**Crystals that contain chlorine: calculated minimum direct gap and refractive index**

The table below lists the minimum direct gap and refractive index of 7 crystals that contain chlorine, calculated with PBE+D3(BJ) in VASP.

```
crystal	structure	minimum direct gap (eV)	long-wavelength refractive index
BiSCl	Pnma	1.90	2.76
BiCl3	C2/m	3.19	1.98
ZrTiCl8	P2	2.51	1.91
ZnCl2	I-42d	3.99	1.76
MgCl2	Cmcm	3.94	1.64
CsCl	rock salt	4.97	1.56
RbCl	rock salt	4.99	1.53
```

- With 2.76, the refractive index of BiSCl is the highest in the table. That of RbCl, 1.53, is the lowest.
- For most pairs of crystals, the one with the larger minimum direct gap has the lower refractive index.
- One counterexample is BiCl3, whose minimum direct gap of 3.19 eV is larger than that of ZrTiCl8 (2.51 eV). Its refractive index of 1.98 is nevertheless higher than the 1.91 found for ZrTiCl8.